## Calculated ionisation energy and electron affinity of films with (11-20) faces that contain tellurium

For 10 films with (11-20) faces that contain tellurium I calculated the ionisation energy and electron affinity with LDA, running the calculations in CP2K. The table lists the results. The geometries were relaxed with PBEsol in a separate step before I ran these calculations.

| crystal | crystal structure | film | ionisation energy (eV) | electron affinity (eV) |
|---|---|---|---|---|
| NaSbTe2(11-20) | R-3m | 6.5 Å | 4.595 | 4.5 |
| Zn2TeS(11-20) | P3m1 | 6.1 Å | 5.716 | 3.6 |
| Sc2Ni2SnTe(11-20) | R3m | 8.6 Å | 4.014 | 4.0 |
| Pb5TeSe4(11-20) | R-3m | 8.7 Å | 4.980 | 4.1 |
| ZnHg4Te4Se(11-20) | R3m | 6.7 Å | 5.170 | 4.2 |
| NaBiTe2(11-20) | R3m | 5.2 Å | 5.492 | 4.5 |
| Zn2HgTe3(11-20) | P3m1 | 6.6 Å | 5.256 | 3.8 |
| MnHgTeSe(11-20) | P3m1 | 8.8 Å | 4.947 | 4.8 |
| Cd5TeS4(11-20) | R3m | 8.4 Å | 5.791 | 4.4 |
| CdPbTe2(11-20) | R-3m | 4.4 Å | 5.112 | 4.2 |

The electron affinity ranges from 3.6 eV for Zn2TeS(11-20) up to 4.8 eV for MnHgTeSe(11-20). In this table I see no clear relation between the ionisation energy and the electron affinity.